The volume per atom, transverse speed of sound and maximum zone-centre phonon frequency without LO shift of 7 crystals of space group Cm that contain palladium were calculated with EAM, using LAMMPS 22 Jul 2025, and are collected in the table.

| crystal | volume per atom (Å³) | transverse speed of sound (km/s) | max. phonon at Γ, no LO shift (cm⁻¹) |
|---|---|---|---|
| CoNiPd2 | 13.141 | 2.23 | 255.95 |
| NiCuAgPd | 14.031 | 1.90 | 235.13 |
| CoPd2Pt | 13.838 | 2.22 | 237.83 |
| Co3Ni3Pd4 | 12.766 | 2.10 | 267.42 |
| Fe3CoNiPd | 12.130 | 2.20 | 268.17 |
| Co5NiPd | 11.762 | 2.44 | 291.31 |
| Fe3Co3Ni4Pd2 | 11.883 | 2.36 | 283.30 |

At 2.44 km/s, the transverse speed of sound of Co5NiPd is the highest in the table. That of NiCuAgPd, 1.90 km/s, is the lowest. On the whole, the maximum zone-centre phonon frequency without LO shift is higher where the transverse speed of sound is higher. CoNiPd2 and Fe3CoNiPd go against this: CoNiPd2 has the higher transverse speed of sound (2.23 km/s against 2.20 km/s), yet its maximum zone-centre phonon frequency without LO shift is lower (255.95 cm⁻¹ against 268.17 cm⁻¹).